The gap between filled and empty levels and maximum atomic spin moment of point defects in crystals that contain oxygen

For 9 point defects in crystals that contain oxygen, the gap between filled and empty levels and maximum atomic spin moment were calculated with HSE06, using the unnamed plane-wave code. The table collects the results. Before these calculations, all structures were relaxed with a different method, r2SCAN.

| crystal | crystal structure | defect | gap between filled and empty levels (eV) | max. spin moment of an atom (μB) |
|---|---|---|---|---|
| CaTiGeO5 | C2/c | In-doped, cell of 32 atoms | 0.2 | 0.317 |
| TaInO4 | P2/c | 12.5% Zn | 0.2 | 0.193 |
| Mg2ZnCd3O6 | Cm | Ag-doped, cell of 24 atoms | 0.8 | 0.353 |
| TiO2 | Pnma | P-doped, cell of 24 atoms | 0.9 | 0.494 |
| ZnAlNO | Pmc2_1 | As-doped, cell of 32 atoms | 0.9 | 0.327 |
| CoMoTeO6 | – | Co vacancy, sheet, cell of 35 atoms | 1.4 | 3.147 |
| ScGaSiGeO7 | P1 | B-doped, cell of 44 atoms | 2.2 | 0.497 |
| SiO2 | P4_12_12 | 12.5% Fe | 2.3 | 3.230 |
| HfTiO4 | P2_1/m | N-doped, cell of 24 atoms | 2.4 | 0.631 |

In general, the gap between filled and empty levels is larger where the maximum atomic spin moment is larger, though not in every case. Compare Ag-doped Mg2ZnCd3O6 with As-doped ZnAlNO: a larger maximum atomic spin moment for Ag-doped Mg2ZnCd3O6 (0.353 μB against 0.327 μB) comes with a smaller gap between filled and empty levels (0.8 eV against 0.9 eV). With almost equal maximum atomic spin moments (0.494 μB and 0.497 μB), P-doped TiO2 and B-doped ScGaSiGeO7 still differ clearly in gap between filled and empty levels, at 0.9 eV and 2.2 eV.